### Values of density, volume per atom and minimum direct gap in crystals that contain lead

For 14 crystals that contain lead, the density, volume per atom and minimum direct gap given below were calculated with TPSS using VASP.

| crystal | density (g/cm³) | volume per atom (Å³) | minimum direct gap (eV) |
|---|---|---|---|
| PbTiO3 (P4mm) | 8.07 | 12.5 | 1.894 |
| ZrTiPb2O6 (Fm-3m) | 8.08 | 13.4 | 2.510 |
| TiSn2Pb3O9 (Pm) | 8.64 | 13.5 | 2.208 |
| ScNbPb2O6 (Pmm2) | 7.73 | 13.9 | 2.443 |
| Ba2ZrPbO6 (Fm-3m) | 7.18 | 15.5 | 2.320 |
| MgPb2Se2S (P3m1) | 6.82 | 25.5 | 0.780 |
| MgPbS2 (P-4m2) | 4.22 | 29.1 | 2.068 |
| PbSe (rock salt) | 7.98 | 29.8 | 0.428 |
| HgPb4S5 (I-4m2) | 5.70 | 34.6 | 1.210 |
| CsPbBr3 (cubic perovskite) | 4.42 | 43.6 | 1.932 |
| BaPbPBr (Pmm2) | 4.09 | 46.2 | 1.179 |
| BaPbPI (Pmm2) | 4.25 | 49.1 | 0.994 |
| BaPbAsI (Pmm2) | 4.40 | 51.5 | 0.949 |
| CsPbI3 (cubic perovskite) | 4.56 | 52.4 | 1.600 |

TiSn2Pb3O9 shows the highest density in the table (8.64 g/cm³), while BaPbPBr shows the lowest density (4.09 g/cm³). As the volume per atom increases, the density tends to decrease. Take CsPbI3 and MgPbS2. The volume per atom of CsPbI3 is larger, 52.4 Å³ against 29.1 Å³, but its density, 4.56 g/cm³, is higher than that of MgPbS2, 4.22 g/cm³. The mean atomic mass of CsPbI3 is 144.2 u, against 73.9 u for MgPbS2. This heavier average mass explains why CsPbI3 is the denser crystal even though its volume per atom is larger. The 5 crystals that contain oxygen have a mean density of 7.94 g/cm³. For the others, the mean is 5.16 g/cm³. Calculations of this kind do not establish whether all of these crystals can be synthesized, and some of them exist only as theoretical structures.